## Status of the minimum direct gaps calculations for crystals that contain germanium

The table below lists the minimum direct gaps I have calculated so far for 15 crystals that contain germanium, using PW91 in FLEUR MaX-R8.1. I did not relax the structures in this step. They come from an earlier relaxation with PBEsol. I list the mean atomic mass for reference. It comes from the chemical formula, not from the calculations.

| crystal | structure | mean atomic mass (u) | minimum direct gap (eV) |
|---|---|---|---|
| Ge3PbTe2Se2 | C2/m | 104.78 | 0.30 |
| OsGe | P2_13 | 131.43 | 0.41 |
| Mg2Ge | antifluorite | 40.41 | 1.11 |
| Ca2HfGeO6 | P4/mmm | 42.73 | 2.70 |
| SiGeO4 | Cmmm | 27.45 | 3.10 |
| Mg2GeSnO6 | R3 | 33.59 | 3.40 |
| Ge4SnTe5 | R3m | 104.72 | 0.50 |
| TiGe3O8 | Immm | 32.81 | 1.73 |
| ZnGeP2 | I-42d | 49.99 | 1.37 |
| SiGe | P6_3mc | 50.36 | 0.28 |
| HfGe3O8 | Immm | 43.70 | 1.68 |
| TiGe | zinc blende | 60.25 | 0.20 |
| Ge3SnO8 | Immm | 38.72 | 1.24 |
| TiGeSn2O8 | P-1 | 40.49 | 2.21 |
| Si3GeO8 | Immm | 23.74 | 3.94 |

Of the crystals in the table, Si3GeO8 has the largest minimum direct gap (3.94 eV) and TiGe the smallest minimum direct gap (0.20 eV). As far as I can see, the minimum direct gap tends to run against the mean atomic mass: where the mean atomic mass is higher, the minimum direct gap is usually smaller. I note an exception in OsGe compared with TiGe: its mean atomic mass is higher (131.43 u versus 60.25 u), while its minimum direct gap is larger (0.41 eV versus 0.20 eV). For the 8 entries that contain oxygen, I get a mean minimum direct gap of 2.50 eV. The other crystals give a mean of 0.60 eV.